Minimum optical phonon frequency and mean nearest-neighbour distance of crystals that contain chlorine

The table below lists the minimum optical phonon frequency and mean nearest-neighbour distance of 8 crystals that contain chlorine, all calculated with PET-OMAD-S in UPET.

| crystal | structure | min. optical phonon at Γ (cm⁻¹) | mean nearest-neighbour distance (Å) |
|---|---|---|---|
| Ca2ZnCl2O2 | I4/mmm | 98.1 | 2.311 |
| Al2PCl | R-3m | 84.0 | 2.584 |
| Zn2Ge2N3Cl3 | R3 | 71.1 | 2.064 |
| KMgCl3 | cubic perovskite | 53.5 | 2.674 |
| BaSbCl | Cc | 25.2 | 2.898 |
| Rb3Sb2Cl9 | P321 | -29.7 | 2.758 |
| Cs2Pb2Br3Cl3 | P-4m2 | -34.0 | 3.086 |
| Na2ScTlCl6 | P4/mmm | -149.8 | 2.704 |

Crystals with a larger mean nearest-neighbour distance tend to have a lower minimum optical phonon frequency, though the rule is not without exceptions. BaSbCl is an exception: its mean nearest-neighbour distance is larger than that of Na2ScTlCl6 (2.898 Å against 2.704 Å), yet its minimum optical phonon frequency is higher, 25.2 cm⁻¹ against -149.8 cm⁻¹. The highest minimum optical phonon frequency in the table belongs to Ca2ZnCl2O2 (98.1 cm⁻¹), the lowest to Na2ScTlCl6 (-149.8 cm⁻¹). For KMgCl3 the mean nearest-neighbour distance is 2.674 Å, for Na2ScTlCl6 it is 2.704 Å, hardly different. The minimum optical phonon frequency of the two, 53.5 cm⁻¹ and -149.8 cm⁻¹, differs clearly. By convention, imaginary phonon frequencies are listed in the table as negative numbers. A structure with such a frequency is not stable in this form.